Below are 8 crystals that contain tin, each with its elastic constant C12 and shear modulus as calculated with PET-OMat-S in UPET 0.3.1.

| crystal | structure | C12 (GPa) | shear modulus (GPa) |
|---|---|---|---|
| Al3Ni4Sn | Im-3m | 130 | 57.84 |
| InPd6Sn | Fm-3m | 124 | 45.67 |
| MgSnN2 | P-6m2 | 121 | 62.22 |
| Hf4PtSnC4 | P3m1 | 95 | 29.30 |
| AuRhSn2 | P-3m1 | 74 | 34.64 |
| Fe2GeSn | P-6m2 | 73 | 56.69 |
| CsLaSn2S6 | P4/mmm | 51 | 23.08 |
| CdCuAgSnSe4 | I-4 | 44 | 15.92 |

Crystals with a higher elastic constant C12 mostly have a higher shear modulus too. Fe2GeSn and Hf4PtSnC4 are one counterexample. The elastic constant C12 of Hf4PtSnC4 (95 GPa) is higher than that of Fe2GeSn (73 GPa), but the shear modulus of Hf4PtSnC4 (29.30 GPa) is lower than that of Fe2GeSn (56.69 GPa). The elastic constant C12 ranges from 44 GPa for CdCuAgSnSe4 up to 130 GPa for Al3Ni4Sn. AuRhSn2 (elastic constant C12 74 GPa) and Fe2GeSn (elastic constant C12 73 GPa) are nearly level in elastic constant C12. In shear modulus they differ clearly, 34.64 GPa against 56.69 GPa.